**Calculated densities of states near the Fermi level of crystals that contain silicon**

We calculated the densities of states near the Fermi level for 8 crystals that contain silicon using v2-sregTM in VASP 6.6.1, and the results are gathered in the table. Be aware that the structures were not relaxed with the same method. The relaxation was done earlier with r2SCAN. Keep in mind that the mean atomic mass is simply worked out from the formula and is not an output of the calculations.

| crystal | structure | DOS within 0.2 eV of the Fermi level (states/eV per atom) | mean atomic mass (u) |
|---|---|---|---|
| TaRu3Si2 | P4/mmm | 0.541 | 90.05 |
| Zr4AlSiN2 | P-6m2 | 0.395 | 56.00 |
| PtSi4 | Ccce | 0.101 | 61.48 |
| NbSi2 | Cmcm | 0.412 | 49.69 |
| Ru3WSi2 | P4/mmm | 0.356 | 90.54 |
| Ru3MoSi2 | P4/mmm | 0.379 | 75.89 |
| Ti4AlSiN2 | P-6m2 | 0.451 | 34.32 |
| MoSi2 | I4/mmm | 0.077 | 50.71 |

At 0.541 states/eV per atom, TaRu3Si2 tops the table in density of states near the Fermi level, while MoSi2 sits at the bottom with 0.077 states/eV per atom. The mean atomic mass does not appear to depend in any clear way on the density of states near the Fermi level for these crystals.